Computed density of states near the Fermi level and defect formation energy of selected point defects in crystals that contain antimony

Calculations with PBEsol in the unnamed plane-wave code provided the density of states near the Fermi level and defect formation energy of the 21 point defects in crystals that contain antimony in the table.

| crystal | crystal structure | defect | DOS within 0.4 eV of the Fermi level (states/eV per atom) | defect formation energy (eV) |
|---|---|---|---|---|
| In2Ni6BiSb | Pmm2 | In vacancy (site 2 of 2), cell of 29 atoms | 0.698 | 2.8 |
| In2SbP | R3m | Sb interstitial, cell of 29 atoms | 0.140 | 2.3 |
| SrZn2Sb2 | P-3m1 | Sb vacancy, cell of 29 atoms | 0.140 | 2.2 |
| Ni2SbAs | P-6m2 | Sb vacancy, cell of 31 atoms | 0.582 | 2.1 |
| Ga5Sb4As | R3m | Ga vacancy (site 5 of 5), cell of 29 atoms | 0.231 | 2.1 |
| FeSb2 | I4/mcm | Sb-on-Fe antisite, cell of 24 atoms | 0.786 | 2.0 |
| Ti3W3Sb2 | R32 | W vacancy, cell of 31 atoms | 0.688 | 1.6 |
| ZrHfSbAs | P6_3mc | Sb-on-As antisite, cell of 32 atoms | 0.300 | 1.6 |
| GaIn2Sb3 | P3m1 | In-on-Sb antisite (next to 4 In), cell of 24 atoms | 0.201 | 1.2 |
| In4AgSbSe8 | R3m | Sb-on-In antisite (4-fold site), cell of 28 atoms | 0.099 | 1.1 |
| Rb2SbCl6 | Fm-3m | Cl vacancy, cell of 35 atoms | 0.208 | 1.0 |
| MgGeSbN | P3m1 | Ge interstitial, cell of 37 atoms | 0.144 | 0.9 |
| InAu3BiSb | P2_1/m | Sb vacancy, cell of 23 atoms | 0.431 | 0.8 |
| LaScSb | I4/mmm | Sc-on-La antisite, cell of 30 atoms | 1.363 | 0.7 |
| SnSb2Te2S2 | R-3m | Sb vacancy, cell of 27 atoms | 0.372 | 0.5 |
| AlB5Sb6 | P3m1 | B vacancy (site 5 of 5), cell of 47 atoms | 0.159 | 0.5 |
| Ga6InSb5As2 | R3m | Sb-on-As antisite (next to 1 Ga and 3 In), cell of 42 atoms | 0.047 | 0.4 |
| GaBSb2 | R3m | Sb-on-B antisite, cell of 28 atoms | 0.146 | 0.1 |
| La2CdNiSb4 | P-4m2 | Ni-on-Cd antisite, cell of 32 atoms | 0.559 | -0.2 |
| LaPd2Sb2 | P4/nmm | O interstitial, cell of 31 atoms | 0.420 | -1.7 |
| Ga4In2Sb3P3 | Pmm2 | O interstitial, cell of 25 atoms | 0.051 | -1.8 |

The defect formation energy and the density of states near the Fermi level show no systematic relation here. With 2.8 eV, the defect formation energy of the In vacancy in In2Ni6BiSb is the highest in the set. With -1.8 eV, that of the O interstitial in Ga4In2Sb3P3 is the lowest. All defects are neutral, and their energies refer to atoms exchanged with the pure elements.